Ionisation energy and electron affinity of films that contain antimony, computed values

All ionisation energy and electron affinity values for the 8 films that contain antimony below were calculated in SIESTA at the LDA level. Each structure entered these calculations after a prior relaxation with PBE.

<table>
<tr><th>crystal</th><th>crystal structure</th><th>film</th><th>ionisation energy (eV)</th><th>electron affinity (eV)</th></tr>
<tr><td>Al4GaSb5(11-20)</td><td>R3m</td><td>8.8 Å</td><td>4.87</td><td>4.1</td></tr>
<tr><td>AlIn2SbAs2(100)</td><td>Imm2</td><td>8.7 Å</td><td>4.99</td><td>4.1</td></tr>
<tr><td>AlGa2Sb3(100)</td><td>Imm2</td><td>6.6 Å</td><td>4.80</td><td>4.7</td></tr>
<tr><td>Ga3SbAs2(010)</td><td>Imm2</td><td>6.3 Å</td><td>4.78</td><td>4.7</td></tr>
<tr><td>PtSb2(001)</td><td>Pa-3</td><td>6.5 Å</td><td>4.82</td><td>4.7</td></tr>
<tr><td>GaAlSb2(010)</td><td>Cm</td><td>6.6 Å</td><td>4.85</td><td>4.7</td></tr>
<tr><td>Al3GaSb4(11-20)</td><td>R3m</td><td>6.6 Å</td><td>4.91</td><td>4.8</td></tr>
<tr><td>Al6SbAs4P(010)</td><td>Cm</td><td>6.1 Å</td><td>5.22</td><td>5.2</td></tr>
</table>

The values give no clear sign that the electron affinity depends on the ionisation energy here. Taken separately, the 5 crystals that contain gallium average 4.84 eV in ionisation energy, and the rest average 5.01 eV. The ionisation energy is highest for Al6SbAs4P(010), at 5.22 eV, and lowest for Ga3SbAs2(010), at 4.78 eV.